Using the unnamed code at the PBE level, we obtained the band gap, bulk modulus and mean nearest-neighbour distance of 14 crystals of space group Imm2, as listed below.

| crystal | band gap (eV) | bulk modulus (GPa) | mean nearest-neighbour distance (Å) |
|---|---|---|---|
| CsKBa4As2Br4 | 1.11 | 19.86 | 3.36 |
| Al2InSb3 | 0.59 | 44.89 | 2.72 |
| In5As3P2 | 0.00 | 52.48 | 2.62 |
| GaIn2As2P | 0.00 | 55.38 | 2.51 |
| Si3Sn2 | 0.00 | 60.17 | 2.54 |
| AlIn2As2N | 0.00 | 72.11 | 2.35 |
| Hf2N2O | 2.83 | 72.24 | 1.99 |
| AlGa2P3 | 1.68 | 78.85 | 2.38 |
| In5AsN4 | 0.00 | 98.25 | 2.24 |
| YTiAl2O6 | 0.36 | 182.88 | 1.93 |
| Ta2AsP | 0.00 | 189.29 | 2.56 |
| SiC | 0.00 | 197.40 | 1.85 |
| TaNb2CN2 | 0.00 | 291.20 | 2.18 |
| Ta3WMoC5 | 0.00 | 332.98 | 2.21 |

A larger mean nearest-neighbour distance mostly goes together with a lower bulk modulus. One departure from this trend involves Ta2AsP and AlIn2As2N: although the mean nearest-neighbour distance of Ta2AsP is larger (2.56 Å versus 2.35 Å), its bulk modulus, 189.29 GPa, is higher than that of AlIn2As2N, 72.11 GPa. At 332.98 GPa, the bulk modulus of Ta3WMoC5 is the highest in the table. That of CsKBa4As2Br4, 19.86 GPa, is the lowest. A mean bulk modulus of 273.86 GPa is found for the 3 crystals that contain carbon, and one of 84.22 GPa for all others. Similar mean nearest-neighbour distances do not guarantee similar bulk moduli: GaIn2As2P and Ta2AsP have mean nearest-neighbour distances of 2.51 Å and 2.56 Å but bulk moduli of 55.38 GPa and 189.29 GPa. As is usual for PBE, the calculated band gaps tend to be smaller than those measured.